# Notes on formation energy and mean nearest-neighbour distance in crystals of four elements

Table of formation energy and mean nearest-neighbour distance, calculated with rev-vdW-DF2 in VASP, covering 13 crystals of four elements. The mean atomic mass needs no calculation beyond the formula. Not all of these crystals need be possible to make. The calculations do not settle that, and some exist only on paper.

```
crystal,structure,formation energy (eV/atom),mean nearest-neighbour distance (Å),mean atomic mass (u)
SnPb3Te2Se2,Pm,-0.43,3.05,144
YGaGe2Te5,R3m,-0.46,2.89,105
HgSnTeS,Pmn2_1,-0.13,2.74,120
WMoTe3Se,P3m1,-0.24,2.68,124
Ta2W2Te5Se3,P3m1,-0.35,2.67,134
PtSnSe2S2,P3m1,-0.40,2.55,89
Ti2TeSe2S,Pm,-1.00,2.54,69
HfCrTe2S2,P2/m,-0.78,2.54,92
W3MoTe3S5,Pm,-0.63,2.49,99
Sn4Te2Se3O3,Pm,-0.62,2.40,85
MgGeCS,Pmm2,-0.13,2.11,35
NiPdW2O8,Immm,-1.64,1.95,55
AlB5P2N4,Amm2,-0.16,1.57,17
```

Plotted against the mean nearest-neighbour distance, the formation energy would show no clear pattern for these entries.